The table lists density of states near the Fermi level and Fermi velocity for 20 crystals of two elements, calculated with G0W0@PBEsol in VASP. The crystal structures were relaxed beforehand with r2SCAN.

| crystal | DOS within 0.2 eV of the Fermi level (states/eV per atom) | mean Fermi velocity (×10⁵ m/s) |
|---|---|---|
| CoSi2 (fluorite) | 0.36 | 6.9 |
| AgPt (CsCl type) | 1.17 | 3.2 |
| TaC (WC type) | 0.83 | 3.6 |
| TiRh (P4/mmm) | 1.06 | 3.7 |
| AlRu (CsCl type) | 0.77 | 5.8 |
| TaC (rock salt) | 0.29 | 10.4 |
| NbC (WC type) | 0.84 | 3.5 |
| NbS (NiAs type) | 0.67 | 5.7 |
| ScSe (rock salt) | 0.57 | 7.2 |
| ZrN (rock salt) | 0.32 | 10.7 |
| CdTe (rock salt) | 0.43 | 5.5 |
| GaPt (CsCl type) | 0.42 | 8.3 |
| CuPd (CsCl type) | 1.12 | 2.8 |
| AlPd (CsCl type) | 0.31 | 10.5 |
| AgRu (CsCl type) | 1.41 | 3.6 |
| PtRu (CsCl type) | 1.49 | 3.7 |
| HfBe2 (P6/mmm) | 0.51 | 5.4 |
| NiSi2 (fluorite) | 0.29 | 5.0 |
| AlPt (CsCl type) | 0.34 | 10.0 |
| GaPd (CsCl type) | 0.36 | 8.8 |

Of the crystals listed, 3 contain ruthenium. Their mean density of states near the Fermi level is 1.22 states/eV per atom, compared with 0.58 states/eV per atom for the others. The Fermi velocity and the density of states near the Fermi level largely run against each other: a higher Fermi velocity usually comes with a lower density of states near the Fermi level. GaPt departs from this. Its Fermi velocity is higher than that of NiSi2 (8.3 ×10⁵ m/s against 5.0 ×10⁵ m/s), yet its density of states near the Fermi level is higher (0.42 states/eV per atom against 0.29 states/eV per atom).